## Calculated minimum optical phonon frequency, elastic constant C11, lattice parameter c and bulk modulus for crystals of space group P422

This entry collects the minimum optical phonon frequency, elastic constant C11, lattice parameter c and bulk modulus of 12 crystals of space group P422. All values come from MACE-MPA-0 calculations run in MACE 0.3.16.

```
crystal,min. optical phonon at Γ (cm⁻¹),C11 (GPa),c (Å),bulk modulus (GPa)
CoNiW8Si2,58.5,470,4.831,319
HfWS8,98.0,127,6.314,52
TaNbS8,104.3,120,6.178,54
TaNbSe8,82.3,110,6.295,51
HfWSe8,63.5,94,6.480,43
Mn2In8NiCu,41.3,89,5.612,57
TaNbTe8,65.0,88,6.671,42
ZrWTe8,63.7,78,6.845,38
TiWTe8,-47.4,77,6.665,37
Mn2In8CuAg,40.9,76,5.665,53
Mn2ZnIn8Cu,45.9,75,5.510,52
HfWTe8,37.8,75,6.797,36
```

For TiWTe8 77 GPa, ZrWTe8 78 GPa, HfWTe8 75 GPa, the elastic constant C11 does not move the same way at every step as the changing element descends its group. There is a broad tendency for the minimum optical phonon frequency to follow the elastic constant C11, so that a higher elastic constant C11 mostly comes with a higher minimum optical phonon frequency. Not every pair follows it, however. For CoNiW8Si2 the elastic constant C11 is 470 GPa and for TaNbSe8 it is 110 GPa, so CoNiW8Si2 has the higher elastic constant C11, but its minimum optical phonon frequency of 58.5 cm⁻¹ is lower than the 82.3 cm⁻¹ found for TaNbSe8. A near match in elastic constant C11 (77 GPa for TiWTe8, 76 GPa for Mn2In8CuAg) does not carry over to the minimum optical phonon frequency, which is −47.4 cm⁻¹ for TiWTe8 and 40.9 cm⁻¹ for Mn2In8CuAg. Negative values in the phonon table stand for imaginary frequencies, which show that the structure is not stable in this form.